## Crystals of space group P6/mmm: Fermi velocities

Calculated with LDA in FLEUR: Fermi velocities for 11 crystals of space group P6/mmm. All structures had been relaxed with PBEsol before these calculations. Mean atomic mass is not a calculated result. It follows from the formula.

| crystal | mean atomic mass (u) | mean Fermi velocity (×10⁵ m/s) |
|---|---|---|
| MoB2 | 39 | 6.5 |
| SrAl2 | 47 | 6.2 |
| Ti | 48 | 2.3 |
| ZrP2 | 51 | 6.8 |
| TiGa2 | 62 | 2.5 |
| LuB2 | 66 | 6.9 |
| YGa2 | 76 | 6.3 |
| ErP2 | 76 | 0.8 |
| Ag | 108 | 13.0 |
| BaAu2 | 177 | 6.1 |
| LaHg2 | 180 | 5.5 |

Ag has the highest Fermi velocity at 13.0 ×10⁵ m/s. ErP2 has the lowest Fermi velocity at 0.8 ×10⁵ m/s. Between mean atomic mass and Fermi velocity the table shows no evident link.